### Computed densities of crystals that contain silver

For 12 crystals that contain silver, the densities were calculated at the PBE level in VASP 6.6.1. The results are tabulated below. The mean atomic mass listed was obtained from the formula of each crystal.

| crystal | mean atomic mass (u) | density (g/cm³) |
|---|---|---|
| InAg3 (I4/mmm) | 109.61 | 9.6 |
| TaGa2Ag (I4/mmm) | 107.07 | 10.4 |
| AgBiO2 (Pmc2_1) | 87.21 | 8.6 |
| LuAgPF (R3m) | 83.20 | 8.1 |
| Ti2CuAg (P4mm) | 66.79 | 7.0 |
| AlCuAg (I4mm) | 66.13 | 7.4 |
| MnAgP (P-62m) | 64.59 | 6.5 |
| InAgO2 (R3m) | 63.67 | 7.2 |
| Al4NiAgRu2 (R-3m) | 59.58 | 7.2 |
| VAg3O4 (C2/c) | 54.82 | 5.9 |
| AlGaAg2O4 (P-6m2) | 47.06 | 6.5 |
| LiAgH3 (R3c) | 23.57 | 4.1 |

The density ranged from 4.1 g/cm³ for LiAgH3 to 10.4 g/cm³ for TaGa2Ag. Crystals with a higher mean atomic mass generally had a higher density as well. The trend did not hold for MnAgP compared with Al4NiAgRu2. Although MnAgP had the higher mean atomic mass (64.59 u versus 59.58 u), its density (6.5 g/cm³) was lower than that of Al4NiAgRu2 (7.2 g/cm³). Volumes per atom were 16.40 Å³ for MnAgP and 13.79 Å³ for Al4NiAgRu2. Because density is mean atomic mass divided by volume per atom, this extra room made MnAgP the less dense crystal despite its heavier atoms.